Volume per atom, density and formation energy across crystals that contain caesium

For 14 crystals that contain caesium, we calculated the volume per atom, density and formation energy with PBEsol in CP2K, and the results are gathered in the table below. The mean atomic mass is not a calculated result. It follows directly from the chemical formula.

```
crystal       structure  volume per atom (Å³)  density (g/cm³)  mean atomic mass (u)  formation energy (eV/atom)
Cs4TiGeCl12        R-3m                 30.16              3.3                  59.9                      -1.754
Cs4VGaCl12         R-3m                 29.23              3.4                  59.9                      -1.634
Cs2K3LiTeO2       P-4m2                 32.28              3.1                  61.1                      -1.119
Cs4NbGaCl12        R-3m                 30.20              3.4                  62.2                      -1.729
Cs4Si3S3           Fmm2                 34.79              3.4                  71.2                      -0.536
CsLiGe2            Imm2                 42.32              2.8                  71.3                       0.156
Cs2SnPbCl6         P4/m                 34.84              3.8                  80.4                      -1.564
Cs4Si3Se3          Fmm2                 37.42              3.8                  85.3                      -0.475
Cs2O               R-3m                 35.00              4.5                  93.9                      -1.045
CsGaTeSe           Pmm2                 38.20              4.4                 102.3                      -0.565
CsNaI2            P-3m1                 44.03              3.9                 102.4                      -1.530
CsLuSeS            P2/m                 28.80              6.0                 104.7                      -1.767
Cs4CdPb3Br12      Im-3m                 39.61              4.7                 111.2                      -1.460
Cs3RbAu7Sn2         R3m                 31.19              8.6                 161.6                      -0.267
```

There is a general tendency for the density to be higher in crystals whose mean atomic mass is higher. Not every pair follows this. Although CsLiGe2 has a higher mean atomic mass than Cs4VGaCl12 (71.3 u against 59.9 u), its density is lower (2.8 g/cm³ against 3.4 g/cm³). Comparing CsLiGe2 with Cs4VGaCl12, we find the heavier atoms in CsLiGe2, but also the larger volume per atom: 42.32 Å³, compared with 29.23 Å³. The extra volume more than compensates, and that alone makes CsLiGe2 the less dense of the two. Among these crystals, Cs3RbAu7Sn2 has the highest density, at 8.6 g/cm³, and CsLiGe2 the lowest density, at 2.8 g/cm³.